Crystals of four elements: Young's modulus, elastic constant C11, longitudinal speed of sound and effective electron mass

The table below lists the Young's modulus, elastic constant C11, longitudinal speed of sound and effective electron mass of 12 crystals of four elements, calculated with r2SCAN in VASP 6.6.1.

| crystal | structure | Young's modulus (GPa) | C11 (GPa) | longitudinal speed of sound (km/s) | electron mass (mₑ) |
|---|---|---|---|---|---|
| KMgBiH6 | P3m1 | 16.4 | 19.48 | 2.4 | 0.77 |
| Mg4AsBr3Cl2 | P-62m | 32.4 | 47.92 | 4.1 | 0.29 |
| Cd4TeSe2S | P-42m | 40.7 | 61.89 | 3.6 | 0.10 |
| Al4SbAsP2 | P-42m | 111.0 | 117.00 | 6.4 | 0.24 |
| Ga4SbAs2P | P-42m | 112.5 | 115.18 | 5.1 | 0.06 |
| Be2SiGeAs4 | I-4 | 145.6 | 140.52 | 6.0 | 0.31 |
| GaBiTeO6 | P312 | 178.7 | 280.39 | 5.8 | 0.49 |
| Ba2InSbO6 | P4/mmm | 212.5 | 279.93 | 6.0 | 0.25 |
| BaCaZr2O6 | P4/mmm | 220.3 | 332.31 | 7.3 | 0.52 |
| HfMnIrGe | F-43m | 245.4 | 362.29 | 5.0 | 0.38 |
| Rb2NbBiO6 | Fm-3m | 258.8 | 325.26 | 6.6 | 0.24 |
| Rb2NbSbO6 | Fm-3m | 314.3 | 378.82 | 7.6 | 0.34 |

KMgBiH6 shows the lowest elastic constant C11 (19.48 GPa), and Rb2NbSbO6 the highest (378.82 GPa). As a rule, though not without exceptions, a higher Young's modulus goes together with a higher elastic constant C11 in this table. This does not hold for Ga4SbAs2P and Al4SbAsP2. Although the Young's modulus of Ga4SbAs2P is higher (112.5 GPa compared with 111.0 GPa), its elastic constant C11 is lower (115.18 GPa compared with 117.00 GPa). Averaged over the 5 crystals that contain oxygen, the elastic constant C11 is 319.34 GPa. For the rest of the table the mean is 123.47 GPa.